### Volume per atom and net spin moment per atom computed for crystals of four elements

For 11 crystals of four elements, the table reports the volume per atom and net spin moment per atom, computed at the PBE+U level in VASP 6.6.1.

| crystal | structure | volume per atom (Å³) | net moment per atom (μB) |
|---|---|---|---|
| Sr3MnSb2O9 | P6_3/mmc | 14.4 | 0.333 |
| EuAlBrO2 | C2/m | 18.8 | 1.400 |
| VCdAuF6 | P-31c | 15.0 | 0.222 |
| KMnCu2F7 | C2/m | 14.8 | 0.565 |
| RbVFeF7 | Cmcm | 14.2 | 0.500 |
| Li2TaNi3O8 | R-3m | 10.6 | 0.214 |
| Mg2VCoO6 | P2_1/m | 9.4 | 0.000 |
| CrTlPbF6 | P-31c | 17.5 | 0.333 |
| ScNiAg2F7 | Imma | 14.5 | 0.000 |
| BaNi2B2O6 | I4/mcm | 14.1 | 0.000 |
| LiCoPbO4 | Imma | 12.1 | 0.000 |

A larger net spin moment per atom goes, for most of the crystals, with a larger volume per atom. RbVFeF7 and VCdAuF6 run against the tendency: with a net spin moment per atom of 0.500 μB against 0.222 μB, RbVFeF7 has the larger net spin moment per atom, whereas its volume per atom, 14.2 Å³ against 15.0 Å³, is smaller. A second departure from the tendency appears in the comparison of Li2TaNi3O8 with ScNiAg2F7. Here Li2TaNi3O8 has the larger net spin moment per atom (0.214 μB versus 0.000 μB), whereas its volume per atom, 10.6 Å³, is smaller than the 14.5 Å³ computed for ScNiAg2F7.